The table below lists the net spin moments per atom of 14 crystals that contain selenium, calculated with PBE in FLEUR. For the relaxation of the structures, which was done first, PBEsol was used. The chemical formula fixes the mean atomic mass, so this quantity requires no calculation.

```
crystal             net moment per atom (μB)  mean atomic mass (u)
MnHgTeSe (P3m1)                        1.248                 115.5
MnPtTeSe (Pmma)                        0.821                 114.1
Nd2SeO2 (P-3m1)                        1.200                  79.9
Al4FeHgSe8 (F-43m)                     0.286                  71.2
MnZnSe2 (P3m1)                         1.250                  69.6
V2CuSe4 (spinel)                       0.435                  68.8
Mn2PdSe2S (P3m1)                       1.328                  67.7
FeSe (NiAs type)                       0.941                  67.4
Mn2CrSe3 (C2/m)                        0.158                  66.5
CrFeSe2 (P-3m1)                        0.003                  66.4
VSe (NiAs type)                        1.034                  65.0
Mn3Se2S (C2/m)                         0.000                  59.1
Ti2FeSeS2 (C2)                         0.000                  49.1
MoSeO4 (Cmmm)                          0.000                  39.8
```

With almost equal net spin moment per atom values of 1.248 μB and 1.250 μB, MnHgTeSe and MnZnSe2 nevertheless show distinctly different mean atomic mass values, 115.5 u and 69.6 u. Across the table, the mean atomic mass is usually higher where the net spin moment per atom is larger. Against this tendency, the mean atomic mass of Mn2PdSe2S is lower than that of MnPtTeSe, 67.7 u as opposed to 114.1 u, even though Mn2PdSe2S has the larger net spin moment per atom of the two (1.328 μB as opposed to 0.821 μB). Similarly, VSe has a larger net spin moment per atom than Al4FeHgSe8 (1.034 μB and 0.286 μB, respectively), whereas its mean atomic mass is lower, at 65.0 u against 71.2 u for Al4FeHgSe8.